Using SIESTA 5.4.2, the density of states near the Fermi level and work function of the 10 films that contain silicon collected in this table were computed with WC. The geometries used here come from an earlier relaxation with r2SCAN.

```json
[
  {"crystal": "ZrTiSi4(010)", "crystal structure": "P-1", "film": "15.1 Å", "DOS within 0.2 eV of the Fermi level (states/eV per atom)": 0.4, "work function (eV)": 3.6},
  {"crystal": "TiSiGe(010)", "crystal structure": "Fdd2", "film": "10.8 Å", "DOS within 0.2 eV of the Fermi level (states/eV per atom)": 0.7, "work function (eV)": 3.8},
  {"crystal": "LaOs2Si2(100)", "crystal structure": "I4/mmm", "film": "6.3 Å", "DOS within 0.2 eV of the Fermi level (states/eV per atom)": 0.9, "work function (eV)": 3.8},
  {"crystal": "ZrTiSi3Ge(100)", "crystal structure": "C2", "film": "4.3 Å", "DOS within 0.2 eV of the Fermi level (states/eV per atom)": 0.5, "work function (eV)": 3.9},
  {"crystal": "W2MoSi6(100)", "crystal structure": "Fmmm", "film": "9.1 Å", "DOS within 0.2 eV of the Fermi level (states/eV per atom)": 0.5, "work function (eV)": 4.3},
  {"crystal": "TiMoSi2(100)", "crystal structure": "Pmn2_1", "film": "3.9 Å", "DOS within 0.2 eV of the Fermi level (states/eV per atom)": 0.8, "work function (eV)": 4.3},
  {"crystal": "TiTaSi2Ge2(100)", "crystal structure": "C2", "film": "4.3 Å", "DOS within 0.2 eV of the Fermi level (states/eV per atom)": 0.4, "work function (eV)": 4.3},
  {"crystal": "HfCoNiSi2(010)", "crystal structure": "C2/m", "film": "5.5 Å", "DOS within 0.2 eV of the Fermi level (states/eV per atom)": 0.9, "work function (eV)": 4.5},
  {"crystal": "ZrHfCo4Si4(010)", "crystal structure": "C2/m", "film": "3.7 Å", "DOS within 0.2 eV of the Fermi level (states/eV per atom)": 0.9, "work function (eV)": 4.5},
  {"crystal": "PtSi(110)", "crystal structure": "Pnma", "film": "9.1 Å", "DOS within 0.2 eV of the Fermi level (states/eV per atom)": 0.3, "work function (eV)": 4.7}
]
```

Here the density of states near the Fermi level and the work function appear to be largely unrelated.